The table below gives the maximum shift of a host atom and outward shift of the neighbours of 13 point defects in crystals that contain gallium, all calculated with MACE-MPA-0+D3(BJ) in MACE.

| crystal | crystal structure | defect | max. shift of a host atom (Å) | mean outward shift of neighbours (Å) |
|---|---|---|---|---|
| AlGaCu2O4 | P-3m1 | Cu-on-Ga antisite, cell of 32 atoms | 0.0 | 0.03 |
| Ga2In3Sb2As3 | R3m | In-on-Sb antisite (next to 4 In), cell of 30 atoms | 0.1 | -0.05 |
| Al3Ga5Se4S4 | P3m1 | S vacancy (site 2 of 4), cell of 47 atoms | 0.1 | -0.12 |
| Al2Ga2BP5 | R3m | P-on-Ga antisite (site 2 of 2), cell of 30 atoms | 0.1 | -0.11 |
| AlGa2N3 | P3m1 | Ga vacancy (site 1 of 2), cell of 23 atoms | 0.2 | 0.13 |
| Ga2SeS | P-6m2 | S vacancy, cell of 31 atoms | 0.2 | -0.18 |
| Al4GaIn7N12 | P3m1 | Ga-on-In antisite (site 1 of 3), cell of 24 atoms | 0.2 | -0.15 |
| Ga2CuAgSe4 | I-4 | Ag vacancy, cell of 31 atoms | 0.3 | -0.25 |
| GaInN2 | R3m | N vacancy (next to 3 Ga and 1 In), cell of 27 atoms | 0.4 | -0.03 |
| Ga2InP3 | P6_3mc | P vacancy (next to 1 Ga and 3 In), cell of 35 atoms | 0.5 | -0.41 |
| Ga2In3As5 | R3m | Ga vacancy (site 2 of 2), cell of 39 atoms | 0.5 | -0.29 |
| Ga2In2AsP3 | Cmm2 | P vacancy (site 2 of 2), cell of 31 atoms | 0.6 | -0.39 |
| GaInS2 | P6_3mc | Ga vacancy, cell of 31 atoms | 1.2 | -0.53 |

The outward shift of the neighbours ranges from -0.53 Å for the Ga vacancy in GaInS2 up to 0.13 Å for the Ga vacancy in AlGa2N3. There is a general tendency for the outward shift of the neighbours to be smaller where the maximum shift of a host atom is larger.

There are exceptions, such as the Ga vacancy in AlGa2N3 compared with the In-on-Sb antisite in Ga2In3Sb2As3. The maximum shift of a host atom is larger for the Ga vacancy in AlGa2N3, at 0.2 Å rather than 0.1 Å, and yet the outward shift of the neighbours is larger, at 0.13 Å rather than -0.05 Å. Split the table into the 5 crystals that contain aluminium and the rest, and the mean outward shift of the neighbours is -0.04 Å in the first group and -0.27 Å in the second.